For 12 point defects in crystals that contain selenium, I computed the outward shift of the neighbours, maximum shift of a host atom and gap between filled and empty levels with tblite at the GFN1-xTB level, and the results are collected in the following table.

| crystal | crystal structure | defect | mean outward shift of neighbours (Å) | max. shift of a host atom (Å) | gap between filled and empty levels (eV) |
|---|---|---|---|---|---|
| W4SeS7 | Pm | Se-on-S antisite (site 5 of 7), cell of 24 atoms | 0.0 | 0.02 | 1.682 |
| WMoSe4 | P-6m2 | W-on-Mo antisite, +0.75% biaxial strain in the (0001) plane, cell of 24 atoms | 0.0 | 0.04 | 1.167 |
| W3MoSe6S2 | P3m1 | S-on-Se antisite (site 3 of 6), cell of 36 atoms | 0.0 | 0.04 | 0.969 |
| W2Mo2Se3S5 | Pm | Mo-on-W antisite (next to 4 S and 2 Se), cell of 24 atoms | 0.0 | 0.04 | 1.244 |
| WSe2 | P6_3/mmc | Se vacancy, cell of 23 atoms | −0.1 | 0.10 | 0.200 |
| W2Se3S | Pmn2_1 | Se vacancy (site 3 of 3), cell of 23 atoms | −0.1 | 0.13 | 0.270 |
| W4Se3S5 | P3m1 | Se vacancy (site 2 of 3), cell of 35 atoms | −0.1 | 0.15 | 0.122 |
| W3MoSe8 | P-6m2 | Se vacancy (site 2 of 4), cell of 35 atoms | −0.2 | 0.19 | 0.521 |
| W4Se7S | P3m1 | S-on-W antisite (site 2 of 4), cell of 36 atoms | 0.0 | 0.23 | 0.028 |
| W4Se5S3 | Pm | W vacancy (site 2 of 4), cell of 23 atoms | 0.0 | 0.48 | 0.000 |
| W2Mo2Se5S3 | P3m1 | S-on-Mo antisite (next to 6 Se), cell of 36 atoms | 0.0 | 0.54 | 0.000 |
| TiSeS | – | Ti vacancy, sheet, cell of 35 atoms | 0.3 | 0.87 | 0.015 |

Crystals with a larger maximum shift of a host atom mostly have a smaller gap between filled and empty levels. Compared with the Se vacancy in WSe2, the Se vacancy in W3MoSe8 has a larger maximum shift of a host atom, 0.19 Å against 0.10 Å. Its gap between filled and empty levels, however, is larger: 0.521 eV for the Se vacancy in W3MoSe8 and 0.200 eV for the Se vacancy in WSe2.